This entry recorded the minimum optical phonon frequency, minimum direct gap and mean nearest-neighbour distance of 11 crystals of two elements. All values were calculated at the vdW-DF-C09 level with SIESTA 5.4.2.

```json
[
  {"crystal": "CaTe (NiAs type)", "min. optical phonon at Γ (cm⁻¹)": 91.74, "minimum direct gap (eV)": 1.9, "mean nearest-neighbour distance (Å)": 3.16},
  {"crystal": "CdSb2 (Pna2_1)", "min. optical phonon at Γ (cm⁻¹)": 23.49, "minimum direct gap (eV)": 0.7, "mean nearest-neighbour distance (Å)": 2.79},
  {"crystal": "WTe2 (P6_3/mmc)", "min. optical phonon at Γ (cm⁻¹)": 31.74, "minimum direct gap (eV)": 1.0, "mean nearest-neighbour distance (Å)": 2.75},
  {"crystal": "CaCl2 (Pnnm)", "min. optical phonon at Γ (cm⁻¹)": 57.86, "minimum direct gap (eV)": 5.3, "mean nearest-neighbour distance (Å)": 2.72},
  {"crystal": "MoS2 (R3m)", "min. optical phonon at Γ (cm⁻¹)": 285.98, "minimum direct gap (eV)": 1.8, "mean nearest-neighbour distance (Å)": 2.41},
  {"crystal": "AuCl (P4_2/ncm)", "min. optical phonon at Γ (cm⁻¹)": 25.32, "minimum direct gap (eV)": 1.7, "mean nearest-neighbour distance (Å)": 2.37},
  {"crystal": "TiO2 (Pbcn)", "min. optical phonon at Γ (cm⁻¹)": 152.91, "minimum direct gap (eV)": 2.7, "mean nearest-neighbour distance (Å)": 1.87},
  {"crystal": "Cu2O (Pn-3m)", "min. optical phonon at Γ (cm⁻¹)": 77.87, "minimum direct gap (eV)": 0.5, "mean nearest-neighbour distance (Å)": 1.84},
  {"crystal": "AlN (P-6m2)", "min. optical phonon at Γ (cm⁻¹)": -323.82, "minimum direct gap (eV)": 1.4, "mean nearest-neighbour distance (Å)": 1.83},
  {"crystal": "Li2O (Pn-3m)", "min. optical phonon at Γ (cm⁻¹)": -108.79, "minimum direct gap (eV)": 3.0, "mean nearest-neighbour distance (Å)": 1.82},
  {"crystal": "BN (P-6m2)", "min. optical phonon at Γ (cm⁻¹)": 62.75, "minimum direct gap (eV)": 4.2, "mean nearest-neighbour distance (Å)": 1.46}
]
```

MoS2 showed the highest minimum optical phonon frequency in the table (285.98 cm⁻¹), while the lowest minimum optical phonon frequency, −323.82 cm⁻¹, was found for AlN. No clear relation between the minimum optical phonon frequency and the mean nearest-neighbour distance appeared in this table. The phonon frequencies in the table were recorded with imaginary values shown as negative ones. Any such value indicated that the structure was unstable in this form.